### Table: minimum direct gap and volume per atom of crystals of three elements

Calculations with r2SCAN+D3(BJ) in the unnamed code gave the minimum direct gap and volume per atom listed here. The table holds 7 crystals of three elements. Note on the mass column: it is taken from the formula, not from the calculations.

| crystal | structure | minimum direct gap (eV) | mean atomic mass (u) | volume per atom (Å³) |
|---|---|---|---|---|
| K3Na3Bi2 | P-6m2 | 0.41 | 75.5 | 37.0 |
| ZrHfS4 | C2/m | 1.23 | 66.3 | 22.5 |
| Cu2WS4 | P-42m | 1.90 | 62.7 | 21.4 |
| Mo4Se7S | Pm | 1.31 | 80.7 | 20.2 |
| CaHBr | P4/nmm | 4.46 | 40.3 | 19.3 |
| Ca2PN3 | Cmce | 3.16 | 25.5 | 12.3 |
| H16C11O2 | P-1 | 3.15 | 6.2 | 8.0 |

As a rule, a larger minimum direct gap comes with a smaller volume per atom. The rule is not strict. CaHBr and H16C11O2 are one exception. The minimum direct gap of CaHBr is larger (4.46 eV against 3.15 eV). But its volume per atom is larger (19.3 Å³ against 8.0 Å³).

CaHBr has the largest minimum direct gap, at 4.46 eV. K3Na3Bi2 has the smallest, at 0.41 eV. Split the table in two. The 3 crystals that contain sulfur have a mean minimum direct gap of 1.48 eV. The rest have a mean of 2.79 eV.